Listed here are the elastic constant C11, elastic constant C12 and formation energy of 15 crystals of space group I-4. All values were obtained from PBEsol calculations run in VASP 6.6.1.

| crystal | C11 (GPa) | C12 (GPa) | formation energy (eV/atom) |
|---|---|---|---|
| Zn2InPN4 | 245.8 | 129.42 | -0.3890 |
| Ga4InN5 | 275.1 | 110.41 | -0.4827 |
| MgCdPb2P4 | 73.6 | 45.99 | 0.0240 |
| LiAgB2Te4 | 84.3 | 38.14 | 0.0058 |
| Ga4InSb4P | 90.0 | 33.33 | -0.1384 |
| Ga5Sb4As | 88.4 | 31.02 | -0.1520 |
| Li2ZnSiS4 | 69.6 | 30.87 | -1.0356 |
| Li2AlGaSe4 | 54.7 | 25.78 | -0.9711 |
| In2HgS4 | 40.4 | 23.52 | -0.4638 |
| GaInCdTe4 | 43.2 | 23.41 | -0.3240 |
| ZnAgPS4 | 57.9 | 23.32 | -0.3868 |
| Ga2CdTe4 | 44.7 | 19.06 | -0.3224 |
| Al2CdTe4 | 44.2 | 18.93 | -0.4033 |
| LiBePS4 | 64.6 | 16.38 | -0.7513 |
| BPSe4 | 58.3 | -0.40 | -0.0766 |

The lowest formation energy is obtained for Li2ZnSiS4 (-1.0356 eV/atom) and the highest formation energy for MgCdPb2P4 (0.0240 eV/atom). No consistent tendency linking elastic constant C11 to formation energy can be made out from these data. When only the 4 crystals that contain lithium are considered, the mean formation energy is -0.6881 eV/atom. The rest average -0.2832 eV/atom. These results say nothing about whether all the crystals can be produced. Some of them are purely hypothetical.